**Debye temperature, elastic constant C44 and density of states near the Fermi level calculated for crystals that contain platinum**

The values in the table were obtained from PBEsol calculations in the unnamed plane-wave code and cover the Debye temperature, elastic constant C44 and density of states near the Fermi level of 8 crystals that contain platinum. The mean atomic mass was derived from the formula of each crystal rather than calculated.

| crystal | structure | elastic Debye temperature (K) | C44 (GPa) | DOS within 0.2 eV of the Fermi level (states/eV per atom) | mean atomic mass (u) |
|---|---|---|---|---|---|
| AlInPt6 | P4/mmm | 290 | 103.2 | 0.7 | 164.04 |
| PtBi | NiAs type | 180 | 34.5 | 0.5 | 202.03 |
| TaPt | P4/mmm | 341 | 169.9 | 0.6 | 188.01 |
| Pd2Pt7 | P-31m | 258 | 59.0 | 1.8 | 175.38 |
| AlCuPt2 | I4/mmm | 331 | 102.9 | 0.2 | 120.17 |
| Pt6SiGe2 | P-62m | 228 | 80.9 | 0.2 | 149.31 |
| PtSb | NiAs type | 203 | 28.3 | 0.5 | 158.42 |
| PtSn | NiAs type | 236 | 64.5 | 0.4 | 156.90 |

In this set, the elastic constant C44 was highest for TaPt, with 169.9 GPa, and lowest for PtSb, with 28.3 GPa. Crystals with a higher Debye temperature mostly had a higher elastic constant C44 as well. Against this tendency, Pd2Pt7 had a higher Debye temperature than Pt6SiGe2 (258 K against 228 K) but an elastic constant C44 that was lower (59.0 GPa against 80.9 GPa).